I have now computed band gaps for 6 crystals that contain potassium with BLYP, running Quantum ESPRESSO, and the results are collected in the following table. The starting point was a set of structures relaxed earlier with r2SCAN. I list the mean atomic mass for reference. It comes from the chemical formula, not from the calculations. I expect these band gaps to be on the low side, since BLYP usually gives band gaps smaller than measured.

```json
[
  {"crystal": "KCl (rock salt)", "band gap (eV)": 5.2, "mean atomic mass (u)": 37},
  {"crystal": "K2GeSnCl6 (Pm)", "band gap (eV)": 3.2, "mean atomic mass (u)": 48},
  {"crystal": "K2Na2I2O (I4/mmm)", "band gap (eV)": 1.6, "mean atomic mass (u)": 56},
  {"crystal": "RbKInAgCl6 (F-43m)", "band gap (eV)": 1.0, "mean atomic mass (u)": 56},
  {"crystal": "K2CuPbBr6 (Fm-3m)", "band gap (eV)": 0.0, "mean atomic mass (u)": 83},
  {"crystal": "K2CuPbCl6 (Fm-3m)", "band gap (eV)": 0.0, "mean atomic mass (u)": 56}
]
```

Broadly, a crystal with a higher mean atomic mass has a smaller band gap in these results.